The table lists the calculated band gaps of 16 crystals that contain oxygen, obtained with r2SCAN in Quantum ESPRESSO. Structural relaxation preceded the calculations and was done with PBEsol. The mean atomic mass follows directly from the composition and is not a result of the calculations.

| crystal | mean atomic mass (u) | band gap (eV) |
|---|---|---|
| BeO (zinc blende) | 12.51 | 7.68 |
| CO2 (P3_121) | 14.67 | 6.99 |
| SiO2 (C222_1) | 20.03 | 6.16 |
| SiO2 (P6_222) | 20.03 | 6.14 |
| TiSiO4 (P2) | 23.32 | 4.64 |
| Zr2HfTiO8 (P-1) | 44.73 | 3.07 |
| ZrHfTi2O8 (P-1) | 41.12 | 2.72 |
| LiO (P6_3/mmc) | 11.47 | 2.70 |
| CrW2MoO12 (Pmm2) | 44.23 | 1.34 |
| Ba2MnWO6 (Fm-3m) | 60.94 | 0.76 |
| Mn2CoO3 (P-3m1) | 36.13 | 0.00 |
| V4P2O (P-6m2) | 40.24 | 0.00 |
| LaCuPO (P4/nmm) | 62.36 | 0.00 |
| BaRuO3 (P6_3/mmc) | 57.28 | 0.00 |
| TiNbO4 (Pc) | 34.13 | 0.00 |
| Sr2HfTaO6 (P4/mmm) | 63.07 | 0.00 |

A larger band gap tends to go with a lower mean atomic mass. The tendency does not hold for Zr2HfTiO8 and TiNbO4: the band gap of Zr2HfTiO8 is larger (3.07 eV against 0.00 eV), while its mean atomic mass is higher (44.73 u against 34.13 u). The band gap averages 5.65 eV among the 3 crystals that contain silicon and 1.94 eV among the rest.